Calculations with PET-OMat-S in UPET give the elastic constant C12 and maximum zone-centre phonon frequency without LO shift of 12 crystals that contain zirconium. The table collects the results. These calculations cannot tell us whether every crystal listed can be made. Some are known only on paper.

```json
[
  {"crystal": "ZrPdRuSi2", "structure": "I-4m2", "C12 (GPa)": 145.1, "max. phonon at Γ, no LO shift (cm⁻¹)": 528.5},
  {"crystal": "ZrIn8", "structure": "I4/mmm", "C12 (GPa)": 64.8, "max. phonon at Γ, no LO shift (cm⁻¹)": 121.5},
  {"crystal": "Zr4In2BO", "structure": "P-3m1", "C12 (GPa)": 56.3, "max. phonon at Γ, no LO shift (cm⁻¹)": 538.4},
  {"crystal": "BaZrO3", "structure": "cubic perovskite", "C12 (GPa)": 79.6, "max. phonon at Γ, no LO shift (cm⁻¹)": 466.5},
  {"crystal": "SrZrPI", "structure": "R3m", "C12 (GPa)": 23.6, "max. phonon at Γ, no LO shift (cm⁻¹)": 310.9},
  {"crystal": "ZrV6N7", "structure": "R-3", "C12 (GPa)": 165.6, "max. phonon at Γ, no LO shift (cm⁻¹)": 667.1},
  {"crystal": "ZrMoCN", "structure": "P3m1", "C12 (GPa)": 165.1, "max. phonon at Γ, no LO shift (cm⁻¹)": 705.4},
  {"crystal": "ZrPd5", "structure": "F-43m", "C12 (GPa)": 124.4, "max. phonon at Γ, no LO shift (cm⁻¹)": 330.8},
  {"crystal": "ZrHf4Ta5Si6", "structure": "P3", "C12 (GPa)": 124.2, "max. phonon at Γ, no LO shift (cm⁻¹)": 403.1},
  {"crystal": "CaZrPt6B", "structure": "P4mm", "C12 (GPa)": 145.4, "max. phonon at Γ, no LO shift (cm⁻¹)": 598.4},
  {"crystal": "ZrHf2N2", "structure": "R3m", "C12 (GPa)": 96.8, "max. phonon at Γ, no LO shift (cm⁻¹)": 486.2},
  {"crystal": "ZrHf4CN4", "structure": "R3m", "C12 (GPa)": 139.3, "max. phonon at Γ, no LO shift (cm⁻¹)": 597.7}
]
```

The maximum zone-centre phonon frequency without LO shift reaches its maximum for ZrMoCN and its minimum for ZrIn8. The two values are 705.4 cm⁻¹ and 121.5 cm⁻¹. Crystals with a higher elastic constant C12 tend to have a higher maximum zone-centre phonon frequency without LO shift as well. The rule is not strict. ZrPd5 is an exception. Its elastic constant C12 is higher than that of Zr4In2BO (124.4 GPa against 56.3 GPa). Yet its maximum zone-centre phonon frequency without LO shift, 330.8 cm⁻¹, is lower than that of Zr4In2BO, 538.4 cm⁻¹.